# Calculated density and mean nearest-neighbour distance of crystals that contain cadmium

The table lists the density and mean nearest-neighbour distance of 10 crystals that contain cadmium, calculated with vdW-DF-cx in SIESTA 5.4.2.

| crystal | density (g/cm³) | mean nearest-neighbour distance (Å) |
|---|---|---|
| CsCdHCO3 (P-6m2) | 4.70 | 1.7667 |
| Zn5Cd2O7 (R3m) | 6.06 | 1.9931 |
| ZnCdP4 (F222) | 4.09 | 2.3333 |
| Cd2Ge2AsP3 (C2) | 4.77 | 2.4240 |
| CdSiAs2 (I-42d) | 4.94 | 2.4583 |
| MgCd2SeS2 (P3m1) | 4.18 | 2.5283 |
| ZnCdAs4 (F222) | 5.59 | 2.5448 |
| Cd2PCl (R3m) | 4.35 | 2.5478 |
| Cd2TeSe (P-4m2) | 5.76 | 2.6912 |
| ZnCdTe2 (P3m1) | 5.61 | 2.7148 |

The density ranges from 4.09 g/cm³ for ZnCdP4 to 6.06 g/cm³ for Zn5Cd2O7. In this table, the density and the mean nearest-neighbour distance are not related in any clear way. The mean density is 4.40 g/cm³ for the 3 crystals that contain phosphorus and 5.26 g/cm³ for the others.

Not all of the crystals considered here are known to be obtainable, since calculations of this kind cannot decide the question, and some exist only on paper.